Crystals that contain strontium: formation energy, volume per atom and density

SevenNet-l3i5 calculations in SevenNet 0.13.0 supply the formation energy, volume per atom and density for the 12 crystals that contain strontium of this table. The column of mean atomic mass is taken from the formula of each crystal.

```
crystal                    mean atomic mass (u)  formation energy (eV/atom)  volume per atom (Å³)  density (g/cm³)
Sr2TiNbO6 (P4/mmm)                         41.2                      -2.957                 13.02             5.25
Sr2Nb2O7 (Cmc2_1)                          43.0                      -2.857                 14.47             4.93
SrTi2PbO6 (Amm2)                           48.7                      -2.725                 12.68             6.37
Sr2ZrSnO6 (P4/mmm)                         48.1                      -2.692                 14.36             5.57
BaSrTiSnO6 (F-43m)                         48.8                      -2.651                 13.49             6.00
SrLaSn2O6 (R32)                            56.0                      -2.257                 14.52             6.40
SrSnO3 (cubic perovskite)                  50.9                      -2.173                 13.90             6.08
BaSr2Pb3O9 (P4/mmm)                        71.9                      -1.635                 16.06             7.43
Sr2CuAuO4 (C2/m)                           62.5                      -1.578                 15.74             6.59
SrPd2AsP (P4mm)                            81.3                      -0.794                 19.33             6.98
Sr2Ni3CuAs4 (C222)                         71.5                      -0.636                 18.43             6.44
Sr2Li2AlSn (P6_3mc)                        55.8                      -0.305                 28.33             3.27
```

At 28.33 Å³, the volume per atom of Sr2Li2AlSn is the largest in the table. That of SrTi2PbO6, at 12.68 Å³, is the smallest. As a rule, the volume per atom is larger where the formation energy is higher, with some exceptions. One exception is BaSrTiSnO6. It has a higher formation energy than Sr2Nb2O7, -2.651 eV/atom against -2.857 eV/atom, but a smaller volume per atom, 13.49 Å³ against 14.47 Å³. Averaged over the 9 crystals that contain oxygen, the volume per atom is 14.25 Å³, against 22.03 Å³ for the rest.